# Mean nearest-neighbour distance, bulk modulus and formation energy for crystals of space group P6_3/mmc that contain tin

This table holds calculated mean nearest-neighbour distance, bulk modulus and formation energy for 6 crystals of space group P6_3/mmc that contain tin. The method was PET-OMAD-S, and the program was UPET.

| crystal | mean nearest-neighbour distance (Å) | bulk modulus (GPa) | formation energy (eV/atom) |
|---|---|---|---|
| LiMgSn | 2.9230 | 36 | -0.29 |
| LiCdSn | 2.9335 | 52 | -0.22 |
| GaSn2N | 2.5889 | 60 | 0.26 |
| Al3Sn | 2.9068 | 63 | 0.13 |
| AlSn2N | 2.5666 | 66 | 0.32 |
| Sn2CS | 2.5317 | 91 | 0.45 |

A higher bulk modulus usually goes with a higher formation energy in this table. The trend fails for Al3Sn against GaSn2N. Bulk modulus: 63 GPa and 60 GPa. Formation energy: 0.13 eV/atom and 0.26 eV/atom. The formation energy of Al3Sn is lower despite the higher bulk modulus. Top of the range in bulk modulus: Sn2CS, 91 GPa. Bottom: LiMgSn, 36 GPa.